Each row is one of 15 crystals of space group P-1 that contain sulfur, and the columns give its lattice parameter a, lattice parameter b and band gap as calculated with PBEsol using VASP 6.6.1.

| crystal | a (Å) | b (Å) | band gap (eV) |
|---|---|---|---|
| ZnH2SO5 | 5.1016 | 5.11 | 4.4 |
| CuH2SO5 | 4.9777 | 5.20 | 0.6 |
| ZnCuH4S2O10 | 5.0033 | 5.22 | 0.6 |
| Sb4S5O5 | 5.1667 | 5.23 | 0.0 |
| PdPtSe2S2 | 5.5474 | 5.65 | 0.4 |
| PdPt3Se4S4 | 5.5328 | 5.65 | 0.6 |
| Zn2NiCuS8 | 5.7106 | 5.77 | 0.0 |
| Fe2SbAsS2 | 5.7241 | 5.83 | 0.5 |
| Ta4S5O5 | 5.6174 | 6.08 | 0.0 |
| Nb4S5O5 | 5.3834 | 6.15 | 0.0 |
| Ta2NbWS8 | 5.9570 | 6.52 | 0.0 |
| TaVS5 | 5.5481 | 6.81 | 0.0 |
| Ba4ZrHf3S12 | 6.9069 | 7.02 | 1.0 |
| Li4Sc2BiSbS8 | 6.4281 | 7.52 | 1.1 |
| Sn3TeSeS2 | 7.7942 | 7.82 | 0.0 |

Compare the lattice parameter a and lattice parameter b columns: a larger lattice parameter a tends to go with a larger lattice parameter b. Nb4S5O5 and Zn2NiCuS8 break the rule: Zn2NiCuS8 has a larger lattice parameter a (5.7106 Å against 5.3834 Å) and still a smaller lattice parameter b (5.77 Å against 6.15 Å).

Likewise, Fe2SbAsS2 has a larger lattice parameter a than TaVS5 (5.7241 Å and 5.5481 Å), while its lattice parameter b is smaller (5.83 Å and 6.81 Å). A similar lattice parameter a does not mean a similar lattice parameter b. PdPt3Se4S4 and TaVS5 have a lattice parameter a of 5.5328 Å and 5.5481 Å, but a lattice parameter b of 5.65 Å and 6.81 Å. The 3 crystals that contain hydrogen have a mean lattice parameter b of 5.18 Å, the others one of 6.34 Å. The lattice parameter b ranges from 5.11 Å for ZnH2SO5 up to 7.82 Å for Sn3TeSeS2.